Table of mean nearest-neighbour distance and minimum direct gap for films with (0001) faces

The following data cover 8 films with (0001) faces. Their mean nearest-neighbour distance and minimum direct gap were calculated with PBEsol, using Quantum ESPRESSO 7.5.

```
crystal	crystal structure	film	mean nearest-neighbour distance (Å)	minimum direct gap (eV)
Te(0001)	P3_121	6.0 Å	3.0297	1.0
GeO2(0001)	P3_121	7.6 Å	1.7588	2.8
Si5S2O8(0001)	–	9 Å, S at the surface	1.6620	2.9
Si5Se2O8(0001)	–	9 Å, Se at the surface	1.6808	2.4
SrCd2As2(0001)	P-3m1	14.7 Å	2.7618	0.2
In2O3(0001)	R-3c	14.5 Å	2.0897	1.2
Rh2O3(0001)	R-3c	6.9 Å	1.9618	0.3
MgSnO3(0001)	R-3	4.7 Å	1.9396	3.3
```

On the whole, a larger mean nearest-neighbour distance goes with a smaller minimum direct gap. The tendency does not hold for MgSnO3(0001) and Si5Se2O8(0001). Here the crystal with the larger mean nearest-neighbour distance, MgSnO3(0001) (1.9396 Å against 1.6808 Å), has the larger minimum direct gap (3.3 eV against 2.4 eV). Compare Rh2O3(0001) and MgSnO3(0001): the mean nearest-neighbour distance differs little (1.9618 Å against 1.9396 Å), while the minimum direct gap differs markedly (0.3 eV against 3.3 eV). The minimum direct gap ranges from 0.2 eV for SrCd2As2(0001) to 3.3 eV for MgSnO3(0001).